## The maximum zone-centre phonon frequency without LO shift, bulk modulus and mean nearest-neighbour distance of crystals that contain gallium

None of the values in this table are measured. The maximum zone-centre phonon frequency without LO shift, bulk modulus and mean nearest-neighbour distance of these 13 crystals that contain gallium come from PBEsol calculations carried out in VASP 6.6.1. The mean atomic mass in the table is not a calculated result. It follows directly from the chemical formula.

```
crystal	structure	max. phonon at Γ, no LO shift (cm⁻¹)	bulk modulus (GPa)	mean nearest-neighbour distance (Å)	mean atomic mass (u)
MgGaHC	P4/mmm	758.29	113.0	2.188	27
Ga5SbP4	I-4m2	366.27	76.0	2.394	59
AlGaIn2Se6	P-6m2	352.52	64.8	2.567	80
GaIn2As3	P-3m1	147.56	74.6	2.742	87
GaIn3P4	P-4m2	342.25	70.4	2.482	67
Zn2Al3GaO8	R-3m	734.36	198.1	1.930	29
Hf2Ga	I4/mcm	241.71	128.2	2.756	142
Al2Ga2B3As7	I-4m2	598.71	91.7	2.249	54
AlGaIn2O4	P-3m1	697.37	153.0	2.040	49
SrLi2Ga2	I4/mmm	352.56	32.2	2.690	48
Ga4InSb4P	I-4	328.04	54.4	2.532	91
Ga5As4P	Imm2	353.00	72.2	2.413	68
GaInBiAs	R3m	231.01	47.8	2.573	117
```

As a rule, the crystals with a larger mean nearest-neighbour distance have a lower maximum zone-centre phonon frequency without LO shift, though the rule is not strict. SrLi2Ga2 and Ga4InSb4P run against this: SrLi2Ga2 has the larger mean nearest-neighbour distance (2.690 Å against 2.532 Å), yet its maximum zone-centre phonon frequency without LO shift is higher (352.56 cm⁻¹ against 328.04 cm⁻¹). If we split the table, the 4 crystals that contain aluminium average 595.74 cm⁻¹ in maximum zone-centre phonon frequency without LO shift, and the rest average 346.74 cm⁻¹. The maximum zone-centre phonon frequency without LO shift runs from 147.56 cm⁻¹ for GaIn2As3 up to 758.29 cm⁻¹ for MgGaHC.

These results do not tell us whether each crystal can be made. Some of them exist only as calculations.